### Computed minimum direct gap and volume per atom across crystals of space group P-6m2

Calculations with r2SCAN+D3(BJ)-ATM in the unnamed code give the minimum direct gap and volume per atom shown here. The set holds 6 crystals of space group P-6m2.

| crystal | minimum direct gap (eV) | volume per atom (Å³) |
|---|---|---|
| MgIn2SnO6 | 0.7 | 12.53 |
| WSeS | 1.0 | 19.45 |
| Na2LiCuSe2 | 0.8 | 19.35 |
| GaInTe2 | 0.9 | 33.41 |
| MoSeS | 0.8 | 19.40 |
| InSe | 0.8 | 29.75 |

Crystals with a larger minimum direct gap mostly have a larger volume per atom as well. The trend is not strict. One exception is WSeS compared with GaInTe2. The minimum direct gap of WSeS is larger (1.0 eV against 0.9 eV). Its volume per atom, 19.45 Å³, is still smaller than the 33.41 Å³ of GaInTe2.